Each row of the table is one of 6 point defects in crystals that contain barium, and the columns give the gap between filled and empty levels, maximum shift of a host atom, outward shift of the neighbours and defect formation energy. These numbers were not measured but calculated, with r2SCAN+D3(BJ) in the unnamed code.

```
crystal,crystal structure,defect,gap between filled and empty levels (eV),max. shift of a host atom (Å),mean outward shift of neighbours (Å),defect formation energy (eV)
BaCaAu2Sb2,P-3m1,"Au vacancy, cell of 23 atoms",0.000,0.2,-0.120,0.756
Ba3MgTaNbO9,P3m1,"Ba vacancy (site 1 of 3), cell of 29 atoms",0.000,0.2,0.029,10.341
BaAgBi,P6_3/mmc,"Ag vacancy, cell of 23 atoms",0.000,0.1,-0.060,0.423
BaY2O4,spinel,"Ba vacancy, cell of 27 atoms",0.368,0.1,0.090,9.416
Ba2LaTaO6,R-3,"O vacancy, cell of 29 atoms",0.517,0.2,-0.006,6.862
Ba2TiSnO6,Fm-3m,"O vacancy, cell of 29 atoms",2.045,0.3,0.018,4.315
```

Comparing any two crystals in the table, the one with the higher defect formation energy will usually have the larger outward shift of the neighbours too. This is a general pattern rather than a rule without exceptions. One exception is given by the Au vacancy in BaCaAu2Sb2 and the Ag vacancy in BaAgBi, with values of defect formation energy of 0.756 eV and 0.423 eV and values of outward shift of the neighbours of -0.120 Å and -0.060 Å. Here the crystal with the higher defect formation energy, the Au vacancy in BaCaAu2Sb2, has the smaller outward shift of the neighbours. The crystal with the largest outward shift of the neighbours is the Ba vacancy in BaY2O4 (0.090 Å), and the one with the smallest outward shift of the neighbours is the Au vacancy in BaCaAu2Sb2 (-0.120 Å).

We treat the defects as neutral, and we give their energies for an exchange of atoms with the pure elements.